### Minimum direct gaps of selected crystals that contain oxygen

Using revPBE within GPAW, we calculated the minimum direct gaps of 16 crystals that contain oxygen. The results are collected in the table. Structural relaxation preceded the present calculations and was carried out with PBEsol. The mean atomic mass is fixed by the chemical formula and therefore does not depend on the calculations.

\begin{tabular}{lrr}
\hline
crystal & mean atomic mass (u) & minimum direct gap (eV) \\
\hline
Na2SeO3 (P321) & 28.82 & 4.429 \\
Mg2CdO3 (P6\_3mc) & 34.84 & 1.226 \\
SnSiO4 (P321) & 35.13 & 2.396 \\
BaSrTi2O6 (P4mm) & 41.67 & 2.319 \\
Nb4Ag2O11 (C2/m) & 44.90 & 1.561 \\
Mg3Hf2O7 (Cmc2\_1) & 45.16 & 4.719 \\
BaSc2HfO6 (R32) & 50.17 & 2.995 \\
SnO2 (P6\_3/mmc) & 50.24 & 1.679 \\
TaNbO5 (Pm) & 50.55 & 2.541 \\
SbO2 (C2/c) & 51.25 & 2.257 \\
LiInW2O8 (C2/c) & 51.45 & 3.240 \\
LuGa2InO6 (P-3m1) & 52.52 & 1.894 \\
ZrHfO4 (Pc) & 55.62 & 4.241 \\
TiPbSO2 (Pmm2) & 63.83 & 0.966 \\
ZrTiPb2O6 (Fm-3m) & 64.95 & 2.533 \\
ZrHfPb2O6 (Fm-3m) & 78.01 & 2.483 \\
\hline
\end{tabular}

No consistent trend connects the mean atomic mass with the minimum direct gap in the present data. Although Nb4Ag2O11 and Mg3Hf2O7 have nearly the same mean atomic mass (44.90 u and 45.16 u), their minimum direct gap differs clearly, at 1.561 eV and 4.719 eV.